This table holds defect formation energy, maximum shift of a host atom, outward shift of the neighbours and maximum atomic spin moment of 10 point defects in crystals that contain nitrogen, each computed with PBEsol using VASP.

```
crystal    crystal structure                                                                defect  defect formation energy (eV)  max. shift of a host atom (Å)  mean outward shift of neighbours (Å)  max. spin moment of an atom (μB)
Ti3CrN4               P4/mmm                     Cr-on-Ti antisite (site 2 of 2), cell of 32 atoms                         2.778                          0.043                                 -0.01                               2.1
Sc2AlGaN4               P3m1                   N vacancy (next to 1 Al and 3 Sc), cell of 31 atoms                         4.244                          0.058                                 -0.04                               0.1
TaNb2N3                  R32  Nb vacancy, −1% biaxial strain in the (0001) plane, cell of 23 atoms                         3.870                          0.100                                  0.10                               0.1
NaNO3                   R-3c                                          Na vacancy, cell of 39 atoms                         4.811                          0.130                                  0.09                               0.1
Si2GeN4                   Pm                            Ge vacancy (site 1 of 2), cell of 27 atoms                         9.104                          0.208                                  0.00                               0.7
Mg2AlIN2               I-4m2                                           I vacancy, cell of 29 atoms                         2.040                          0.240                                 -0.24                               0.0
Al4GaInN6                 Cm                            Al vacancy (site 4 of 4), cell of 35 atoms                         9.222                          0.288                                  0.21                               0.4
Ge3N4                   P31c                            Ge vacancy (site 1 of 2), cell of 27 atoms                         9.820                          0.315                                  0.03                               0.6
AlInB4N6                  Cm                             B vacancy (site 4 of 4), cell of 35 atoms                         6.888                          0.318                                  0.26                               0.3
Sc2GaN3                 P3m1                            Sc vacancy (site 2 of 4), cell of 35 atoms                        10.606                          0.682                                  0.24                               0.4
```

The maximum shift of a host atom and the defect formation energy tend to rise together, with some exceptions. The comparison between the I vacancy in Mg2AlIN2 and the N vacancy in Sc2AlGaN4 breaks the pattern. The maximum shift of a host atom is 0.240 Å for the I vacancy in Mg2AlIN2 and 0.058 Å for the N vacancy in Sc2AlGaN4, but the defect formation energy of the I vacancy in Mg2AlIN2, 2.040 eV, is lower than the 4.244 eV found for the N vacancy in Sc2AlGaN4. Defects are neutral, and their energies are for atoms exchanged with the pure elements.